**The lattice parameter a and shear modulus of crystals of space group P2_13 that contain silicon compared**

Here we look at 7 crystals of space group P2_13 that contain silicon. Their lattice parameter a and shear modulus, given in the table, come from calculations with MACE-MPA-0 carried out in MACE.

| crystal | a (Å) | shear modulus (GPa) |
|---|---|---|
| IrSi | 4.7258 | 116.61 |
| RuSi | 4.7219 | 115.62 |
| FeSi | 4.4132 | 126.99 |
| CoSi | 4.4124 | 132.26 |
| PdSi | 4.8379 | 23.32 |
| NiSi | 4.4749 | 65.34 |
| OsSi | 4.7568 | 89.69 |

Of all the crystals in the table, CoSi has the highest shear modulus, 132.26 GPa, and PdSi the lowest, 23.32 GPa. As a rule, though not without exceptions, a larger lattice parameter a goes together with a lower shear modulus in this table. One exception is IrSi compared with NiSi. Its lattice parameter a of 4.7258 Å exceeds the 4.4749 Å of NiSi, while its shear modulus of 116.61 GPa is higher than the 65.34 GPa of NiSi.